Here are 14 crystals of four elements. Their effective hole mass, effective electron mass and band gap were calculated with PBE+D3 in VASP. All structures had been relaxed with PBE+D3(BJ) before these runs. The mean atomic mass needs no calculation, just the formula.

| crystal | hole mass (mₑ) | mean atomic mass (u) | electron mass (mₑ) | band gap (eV) |
|---|---|---|---|---|
| ZnCd2SnO4 (Pmm2) | 4.21 | 59 | 0.7 | 0.9 |
| Mg2CdHgI8 (Pm) | 1.18 | 115 | 0.4 | 1.9 |
| Bi3SbS4Br4 (Pm) | 1.05 | 100 | 0.4 | 1.7 |
| ZnCd3Br2Cl6 (P3m1) | 0.99 | 65 | 0.3 | 2.9 |
| Zn3CdBr2Cl6 (P3m1) | 0.90 | 57 | 0.4 | 3.1 |
| BiSbS2Br2 (Pmn2_1) | 0.89 | 92 | 0.4 | 1.7 |
| BiSb3S4Br4 (Pm) | 0.79 | 85 | 0.4 | 1.6 |
| Al4Te2SeS (P3m1) | 0.33 | 59 | 0.5 | 0.9 |
| Ga4TeSe2S (P3m1) | 0.26 | 75 | 0.1 | 0.3 |
| GaInSeS (P3m1) | 0.25 | 74 | 0.1 | 0.7 |
| GaIn3SeS3 (Pm) | 0.24 | 74 | 0.1 | 0.7 |
| GaIn3Se2S2 (Pm) | 0.20 | 80 | 0.1 | 0.5 |
| GaIn3Se3S (Pm) | 0.16 | 85 | 0.1 | 0.5 |
| In8TeSe6S (R3m) | 0.12 | 97 | 0.1 | 0.3 |

A larger effective electron mass usually goes with a larger effective hole mass. An exception: Al4Te2SeS has a larger effective electron mass than ZnCd3Br2Cl6 (0.5 mₑ, 0.3 mₑ), and still its effective hole mass is smaller (0.33 mₑ, 0.99 mₑ). Averaged over the 3 crystals that contain zinc, the effective hole mass is 2.03 mₑ, against 0.50 mₑ for the rest.